# Computed densities of states near the Fermi level of crystals that contain niobium

This file holds densities of states near the Fermi level for 10 crystals that contain niobium. The values come from PBE calculations run in VASP 6.6.1. The structures used here come from an earlier relaxation with PBEsol. The mean atomic mass is not a calculated result. It follows from the formula.

```
crystal    structure  DOS within 0.2 eV of the Fermi level (states/eV per atom)  mean atomic mass (u)
TaNbN2         P-3m1                                                       0.20                    75
ZrNbPb2O6       P4mm                                                       0.28                    69
HfTiNb2C4       C2/m                                                       0.32                    58
HfTiNbN3        Imm2                                                       0.36                    60
TiTaNbN3        P3m1                                                       0.42                    61
Ti2NbN3       I4/mmm                                                       0.43                    38
ZrHfNb2N4       Cmmm                                                       0.43                    64
NbPF            Cmmm                                                       0.45                    48
NbSiC2           R3m                                                       0.45                    36
NbCrS4          Cmmm                                                       0.48                    46
```

Sorting by mean atomic mass roughly reverses the order by density of states near the Fermi level. Crystals with a higher mean atomic mass mostly have a lower density of states near the Fermi level. One exception is ZrHfNb2N4. It has a higher mean atomic mass than HfTiNb2C4 (64 u against 58 u), but its density of states near the Fermi level is higher (0.43 states/eV per atom against 0.32 states/eV per atom). Among these crystals, the density of states near the Fermi level of NbCrS4 is highest, at 0.48 states/eV per atom. The density of states near the Fermi level of TaNbN2 is lowest, at 0.20 states/eV per atom.